The table lists the maximum atomic spin moment and gap between filled and empty levels of 10 point defects in crystals that contain silicon, calculated with AM05 in SIESTA. The crystal structures come from a prior relaxation with PBE.

```
crystal      crystal structure                                      defect  max. spin moment of an atom (μB)  gap between filled and empty levels (eV)
ZrHfSi2O8                I-4m2            H interstitial, cell of 37 atoms                               0.4                                     0.000
Si3N4                    I-43d                   V-doped, cell of 28 atoms                               0.9                                     0.082
SiGe5N8                    I-4  Ge vacancy (site 1 of 2), cell of 27 atoms                               0.7                                     0.000
SiO2                  P4_12_12            H interstitial, cell of 25 atoms                               0.9                                     3.228
Si2GeO6                     C2                                     4.17% N                               0.7                                     0.719
Cs3La3Si2I4                 Cc  Si vacancy (site 1 of 2), cell of 23 atoms                               0.5                                     0.066
ZnSiO3                    C2/m                Zn vacancy, cell of 29 atoms                               0.3                                     0.000
Ca3SiO5                    R3m                  Na-doped, cell of 27 atoms                               0.5                                     0.522
Al2SiO5                    P-1  Al vacancy (site 3 of 4), cell of 31 atoms                               0.5                                     0.000
Zn2SiO4                  I-42d                Zn vacancy, cell of 27 atoms                               0.2                                     0.000
```

A larger maximum atomic spin moment tends to go with a larger gap between filled and empty levels in this table. The tendency does not hold between the Ge vacancy in SiGe5N8 and the Si vacancy in Cs3La3Si2I4: the maximum atomic spin moment is 0.7 μB for the Ge vacancy in SiGe5N8 and 0.5 μB for the Si vacancy in Cs3La3Si2I4, but the gap between filled and empty levels is 0.000 eV for the Ge vacancy in SiGe5N8 and 0.066 eV for the Si vacancy in Cs3La3Si2I4, so the Ge vacancy in SiGe5N8 has the smaller gap between filled and empty levels.